### Calculated work function, density of states near the Fermi level and mean nearest-neighbour distance of films with (110) faces

The table below lists the work function, density of states near the Fermi level and mean nearest-neighbour distance of 12 films with (110) faces, all calculated with PBEsol in VASP.

| crystal | crystal structure | film | work function (eV) | DOS within 0.2 eV of the Fermi level (states/eV per atom) | mean nearest-neighbour distance (Å) |
|---|---|---|---|---|---|
| CdAgSb(110) | half-Heusler | 4.6 Å | 4.08 | 0.203 | 2.7349 |
| Mg2AgAu(110) | – | 9 Å, Ag at the surface | 4.04 | 0.383 | 2.8027 |
| MgIn(110) | P4/mmm | 18.3 Å | 3.96 | 0.424 | 3.1472 |
| ZnNi(110) | P4/mmm | 9.4 Å | 4.57 | 0.486 | 2.4513 |
| NbW4(110) | I4/mmm | 9.0 Å | 4.77 | 0.700 | 2.6689 |
| NbWMo(110) | – | 9 Å, Nb at the surface | 4.68 | 0.781 | 2.6733 |
| FeNi(110) | P4/mmm | 8.8 Å | 4.71 | 0.875 | 2.4395 |
| CsRb3(110) | Fm-3m | 12.0 Å | 2.22 | 0.947 | 4.8485 |
| FeCo2Ru(110) | – | 8 Å, Ru at the surface | 5.02 | 0.980 | 2.3887 |
| Co5Pd(110) | P4/mmm | 7.2 Å | 4.81 | 1.226 | 2.3767 |
| Ta(110) | – | 14 Å, Ta at the surface | 4.85 | 1.270 | 2.7912 |
| CoNi2Pt3(110) | P4/mmm | 5.7 Å | 5.36 | 1.639 | 2.5634 |

CsRb3(110) has the largest mean nearest-neighbour distance in the table, 4.8485 Å, and Co5Pd(110) the smallest mean nearest-neighbour distance, 2.3767 Å. On the whole, crystals with a larger mean nearest-neighbour distance have a smaller work function, though the rule is not strict. The comparison of Ta(110) with ZnNi(110) goes against the trend. With 2.7912 Å to 2.4513 Å, Ta(110) has the larger mean nearest-neighbour distance, but with 4.85 eV to 4.57 eV, its work function is the larger of the two.